The following table contains maximum shift of a host atom and maximum atomic spin moment for 11 point defects in crystals that contain copper. The values were calculated with VASP at the PBEsol level.

```
crystal    crystal structure                                                                         defect  max. shift of a host atom (Å)  max. spin moment of an atom (μB)
NiCuPt          half-Heusler                                                   Pt vacancy, cell of 23 atoms                           0.77                             0.819
GaCuI4                   I-4                                                   Ga vacancy, cell of 29 atoms                           0.60                             0.136
InCuSnO4                Imma                                            In-on-Cu antisite, cell of 28 atoms                           0.29                             0.336
MgAl4CuO8              F-43m                                                   Al vacancy, cell of 27 atoms                           0.21                             0.767
LaCuO2                  R-3m                                                   Cu vacancy, cell of 31 atoms                           0.19                             0.132
CoCuAg2                   Cm              Co-on-Ag antisite (next to 7 Ag, 3 Co and 2 Cu), cell of 24 atoms                           0.18                             1.755
SrTiCuH6               F-43m                                                   Cu vacancy, cell of 35 atoms                           0.15                             0.630
AlCuO2                  R-3m  Cu-on-Al antisite, +0.8% biaxial strain in the (0001) plane, cell of 28 atoms                           0.10                             0.748
NbCu3S4                P-43m                                            Nb-on-Cu antisite, cell of 32 atoms                           0.09                             0.732
ScGaCu2O4              P-3m1                                            Cu-on-Sc antisite, cell of 32 atoms                           0.05                             0.733
Al2CoCu               P4/mmm                                            Cu-on-Co antisite, cell of 32 atoms                           0.04                             0.003
```

The largest maximum atomic spin moment in the table is found for the Co-on-Ag antisite in CoCuAg2 (1.755 μB), the smallest for the Cu-on-Co antisite in Al2CoCu (0.003 μB). No systematic connection is found between the maximum atomic spin moment and the maximum shift of a host atom of the crystals listed.